Below are 11 point defects in crystals that contain zirconium, each with its substitution energy and density of states near the Fermi level as calculated with r2SCAN in VASP.

| crystal | crystal structure | defect | substitution energy (eV) | DOS within 0.4 eV of the Fermi level (states/eV per atom) |
|---|---|---|---|---|
| ZrB2 | P6/mmm | C-doped, cell of 24 atoms | 1.9 | 0.138 |
| ZrC | rock salt | Ta-doped, cell of 32 atoms | 0.3 | 0.146 |
| ZrHf2CN2 | P3m1 | Ti-doped, cell of 24 atoms | 0.4 | 0.280 |
| Zr2InN | P6_3/mmc | P-doped, cell of 32 atoms | 1.9 | 0.398 |
| Zr3InN2 | P6_3/mmc | B-doped, cell of 36 atoms | 2.2 | 0.438 |
| ZrTiSi4 | Amm2 | Hf-doped, cell of 30 atoms | 0.0 | 0.247 |
| ZrHfSbAs | P6_3mc | Ti-doped, cell of 32 atoms | 0.7 | 0.315 |
| ZrOs2 | P6_3/mmc | W-doped, cell of 36 atoms | 2.5 | 0.840 |
| ZrV2 | cubic Laves | Nb-doped, cell of 24 atoms | −0.3 | 1.849 |
| ZrTi3Si8 | Amm2 | Ge-doped, cell of 36 atoms | 0.3 | 0.268 |
| ZrHfC | Pmn2_1 | Ta-doped, cell of 24 atoms | 0.2 | 0.542 |

The substitution energy ranges from −0.3 eV for Nb-doped ZrV2 up to 2.5 eV for W-doped ZrOs2. Sorting by substitution energy does not bring the density of states near the Fermi level into any clear order. The energies are for neutral defects, and the reference for added or removed atoms is the pure elements.